The electron affinity, band gap, mean nearest-neighbour distance and surface energy of films that contain fluorine

For 21 films that contain fluorine, we calculated the electron affinity, band gap, mean nearest-neighbour distance and surface energy with PBEsol in the unnamed plane-wave code, and the results are listed in the table.

```
crystal	crystal structure	film	electron affinity (eV)	band gap (eV)	mean nearest-neighbour distance (Å)	surface energy (J/m²)
SrF2(110)	fluorite	10.2 Å	0.873	5.60	2.44	0.58
LaOF(0001)	R-3m	6.7 Å	1.410	4.21	2.41	0.88
La2SeNF(010)	C2/m	8.1 Å	2.098	1.81	2.39	0.84
Ca2SF2(11-20)	P-3m1	9.7 Å	1.525	3.11	2.37	0.75
SrCa2F6(10-10)	P-3m1	10.2 Å	1.344	5.91	2.26	0.72
KYF4(11-20)	R-3m	10.1 Å	1.142	6.51	2.25	0.44
ThNa2F6(10-10)	P-62m	5.2 Å	1.287	6.28	2.25	0.30
CaF2(010)	Pnma	7.1 Å	1.204	6.68	2.23	0.57
CdF2(110)	fluorite	3.8 Å	4.567	3.27	2.22	0.48
HfNF(110)	half-Heusler	12.7 Å	1.841	3.18	2.15	1.13
BaZnF4(010)	Cmc2_1	7.3 Å	2.698	4.64	2.09	0.28
K2TiF6(10-10)	P-3m1	14.8 Å	2.487	4.96	2.07	0.19
K2NaAlF6(110)	Fm-3m	8.6 Å	2.025	5.50	2.02	0.51
NaMgF3(001)	Pnma	5.4 Å	2.057	5.67	2.00	0.62
MgF2(110)	rutile	16.4 Å	2.919	5.93	1.97	0.67
MgFeF4(100)	Cmmm	6.7 Å	5.384	0.16	1.96	0.48
BaNiF6(11-20)	R-3m	11.0 Å	7.237	1.07	1.90	0.22
GaInF6(11-20)	R-3	12.9 Å	6.589	3.15	1.90	0.70
LiAgF4(001)	P2_1/c	12.1 Å	7.783	0.61	1.89	0.19
KSrCO3F(11-20)	P-6m2	7.8 Å	1.819	3.65	1.82	0.46
CrF3(10-10)	R-3c	5.7 Å	5.756	0.51	1.81	1.12
```

Of all the crystals listed, LiAgF4(001) has the largest electron affinity (7.783 eV) and SrF2(110) the smallest (0.873 eV). Here electron affinity and mean nearest-neighbour distance tend to go in opposite directions: where the electron affinity is larger, the mean nearest-neighbour distance is mostly smaller.

CdF2(110) and KSrCO3F(11-20) run against this: CdF2(110) has the larger electron affinity (4.567 eV against 1.819 eV), yet its mean nearest-neighbour distance is larger (2.22 Å against 1.82 Å). The mean electron affinity is 1.345 eV for the 3 crystals that contain strontium and 3.334 eV for all the others.